The table summarizes PBEsol results from VASP for the change in volume per atom and distance to the site's neighbours of 11 point defects in crystals that contain germanium.

| crystal | crystal structure | defect | change in volume (%) | mean distance to neighbours (Å) |
|---|---|---|---|---|
| Zr3GeO8 | I-42m | Sc-doped, cell of 24 atoms | -0.1 | 2.056 |
| SiGeSn2 | P-4m2 | 12.5% Sb | 2.0 | 2.844 |
| Co4Si3Ge | R3 | 6.25% Pt | 2.0 | 2.616 |
| SiGeO4 | P-42_1m | 12.5% N | 1.7 | 1.869 |
| PdPtGe | Pm | 11.1% Zn | 0.1 | 2.774 |
| Si3GeC2 | I-4m2 | As-doped, cell of 30 atoms | 0.8 | 2.322 |
| SiGe5N8 | R-3m | Bi-doped, cell of 28 atoms | 5.6 | 2.121 |
| Si5Ge2 | R3m | Al-doped, cell of 42 atoms | 0.5 | 2.435 |
| Si13Ge3 | Cm | Ga-doped, cell of 32 atoms | 0.4 | 2.400 |
| Si9Ge5 | Imm2 | 5.56% P | -0.6 | 2.374 |
| MgGeN2 | P3m1 | In-doped, +2% biaxial strain in the (0001) plane, cell of 36 atoms | 0.9 | 2.056 |

Within this table, the distance to the site's neighbours and the change in volume per atom show no clear relation to each other. The change in volume per atom spans from -0.6 % for Si9Ge5 with 5.56% P up to 5.6 % for Bi-doped SiGe5N8.